We calculate the density and volume per atom of 8 crystals of space group I4/mmm that contain tungsten with PET-MAD-S 1.6, using UPET, and collect the results in the table below. We take the mean atomic mass from the formula, so it does not depend on the calculations.

| crystal | density (g/cm³) | volume per atom (Å³) | mean atomic mass (u) |
|---|---|---|---|
| Ta2W3CN4 | 15.215 | 10.7 | 98.1 |
| Ru2W | 14.825 | 14.4 | 128.7 |
| Al3W | 7.401 | 14.9 | 66.2 |
| Ti2Al12WMo | 4.806 | 15.1 | 43.7 |
| W5Mo2 | 16.562 | 15.9 | 158.7 |
| NbW6 | 17.471 | 16.2 | 170.8 |
| NbW2 | 15.320 | 16.6 | 153.5 |
| Nb7W | 9.675 | 17.9 | 104.3 |

Crystals with a higher mean atomic mass tend to have a higher density as well, although the trend is not strict. Compared with Ta2W3CN4, Ru2W has a higher mean atomic mass (128.7 u against 98.1 u) but a lower density (14.825 g/cm³ against 15.215 g/cm³), contrary to the trend.